### Results: density and volume per atom of crystals of four elements

In the table, 11 crystals of four elements are listed together with their density and volume per atom, obtained from SevenNet-0 calculations performed in SevenNet 0.13.0. Mean atomic masses were derived from the formulas and are not outputs of the calculations.

| crystal | structure | mean atomic mass (u) | density (g/cm³) | volume per atom (Å³) |
|---|---|---|---|---|
| Y2MoGeS8 | I-4m2 | 50.24 | 3.301 | 25.3 |
| FeSO4F | C2/c | 24.41 | 3.255 | 12.5 |
| CuAgAs2S2 | Pmn2_1 | 64.23 | 4.876 | 21.9 |
| BaZrAl2O6 | R32 | 37.85 | 5.638 | 11.1 |
| Ba2TiNbS6 | P-3m1 | 60.78 | 4.255 | 23.7 |
| Na2CeTe2F | Cmmm | 76.72 | 3.996 | 31.9 |
| BaHfAl2O6 | P4/mmm | 46.58 | 7.184 | 10.8 |
| CdPb2SeS2 | P-3m1 | 111.65 | 7.219 | 25.7 |
| HfTiGe2O6 | Fm-3m | 46.76 | 6.143 | 12.6 |
| HfTiSn2O6 | Fm-3m | 55.98 | 7.029 | 13.2 |
| LiNb2AgO6 | R3 | 39.66 | 5.388 | 12.2 |

Of the crystals listed, Na2CeTe2F has the largest volume per atom, 31.9 Å³, and BaHfAl2O6 has the smallest volume per atom, 10.8 Å³. When the crystals are compared in pairs, the one with the higher mean atomic mass usually also has the larger volume per atom. A counterexample is BaHfAl2O6, whose mean atomic mass (46.58 u) is higher than that of FeSO4F (24.41 u) but whose volume per atom (10.8 Å³) is smaller than the value for FeSO4F (12.5 Å³). Similarly, the results for CuAgAs2S2 and Y2MoGeS8 do not fit the tendency. With 64.23 u and 50.24 u, respectively, the mean atomic mass is higher for CuAgAs2S2, but the volume per atom of CuAgAs2S2, 21.9 Å³, is smaller than that of Y2MoGeS8, 25.3 Å³. The mean volume per atom is 12.1 Å³ among the 6 crystals that contain oxygen and 25.7 Å³ among those that do not.